Computed density and electron–phonon coupling constant of crystals of two elements

The density and electron–phonon coupling constant shown in the table for 9 crystals of two elements are not measured but computed, using PBEsol as implemented in ABINIT.

\begin{tabular}{lrrr}
\hline
crystal & structure & density (g/cm³) & electron–phonon coupling λ \\
\hline
Hf2N & CdI2 type & 13.498 & 0.64 \\
NbH2 & fluorite & 6.835 & 0.42 \\
Zr4O & Pm-3m & 6.956 & 0.40 \\
LaS & rock salt & 5.810 & 0.35 \\
ZrTe & NiAs type & 7.822 & 0.20 \\
TiC & rock salt & 5.021 & 0.19 \\
ScP & rock salt & 3.479 & 0.12 \\
YSb & rock salt & 6.114 & 0.11 \\
YAs & rock salt & 5.727 & 0.11 \\
\hline
\end{tabular}

The table suggests that the density follows the electron–phonon coupling constant in the same direction, so that a larger electron–phonon coupling constant generally goes along with a higher density. A counterexample is provided by TiC, whose electron–phonon coupling constant of 0.19 is larger than the 0.11 of YSb, while its density (5.021 g/cm³) is nevertheless lower than the 6.114 g/cm³ of YSb. The density ranges from 3.479 g/cm³ for ScP up to 13.498 g/cm³ for Hf2N, so these two crystals mark the lowest and the highest density in the table.